Below are 7 films with (100) faces that contain oxygen. For each, ionisation energy, electron affinity and band gap were calculated with r2SCAN, using VASP. The structures used here come from a relaxation with PBEsol. That step came first.

| crystal | crystal structure | film | ionisation energy (eV) | electron affinity (eV) | band gap (eV) |
|---|---|---|---|---|---|
| WO3(100) | P4/ncc | 13.2 Å | 9.0 | 7.633 | 1.36 |
| SnO2(100) | rutile | 4.8 Å | 8.4 | 6.085 | 2.32 |
| TiO2(100) | rutile | 6.9 Å | 8.2 | 5.649 | 2.55 |
| ZrO2(100) | P4_2/nmc | 5.4 Å | 4.9 | 1.892 | 3.05 |
| KLaTiO4(100) | P4/nmm | 7.6 Å | 4.8 | 1.450 | 3.34 |
| SiGeO4(100) | Cmmm | 12.1 Å | 8.4 | 4.954 | 3.49 |
| ZrTiO4(100) | Pmn2_1 | 5.8 Å | 7.9 | 3.274 | 4.60 |

The electron affinity is largest for WO3(100) (7.633 eV) and smallest for KLaTiO4(100) (1.450 eV). A higher ionisation energy mostly goes with a larger electron affinity. SiGeO4(100) does not follow this. Its ionisation energy is higher than that of TiO2(100), 8.4 eV against 8.2 eV. Yet its electron affinity is smaller: 4.954 eV against 5.649 eV.